The table below lists the mean nearest-neighbour distance, effective hole mass and static permittivity of 7 crystals of space group Cm that contain nitrogen, all calculated with r2SCAN in the unnamed plane-wave code.

```
crystal,mean nearest-neighbour distance (Å),hole mass (mₑ),static relative permittivity
Y2ScInN4,2.31,0.620,55.2
Sc3Ga2InN6,2.18,0.599,50.7
CuAg2Se2C3SN3,1.55,0.670,6.6
CuAg2C3S3N3,1.52,0.802,6.2
InAlN2,1.96,0.459,10.2
CuAg2Se3C3N3,1.56,0.596,6.4
CuAg2SeC3S2N3,1.53,0.724,6.2
```

The largest effective hole mass in the table belongs to CuAg2C3S3N3 (0.802 mₑ), the smallest effective hole mass to InAlN2 (0.459 mₑ). There is a rough trend that the mean nearest-neighbour distance is smaller where the effective hole mass is larger. Y2ScInN4 and InAlN2 go the other way. Although the effective hole mass of Y2ScInN4 (0.620 mₑ) is larger than that of InAlN2 (0.459 mₑ), the mean nearest-neighbour distance of Y2ScInN4 (2.31 Å) is larger than that of InAlN2 (1.96 Å). Sc3Ga2InN6 and CuAg2Se3C3N3 have nearly the same effective hole mass (0.599 mₑ and 0.596 mₑ), but clearly different mean nearest-neighbour distances (2.18 Å and 1.56 Å).

Whether all of these crystals can be made is not something these calculations show, and a few of them exist only on paper.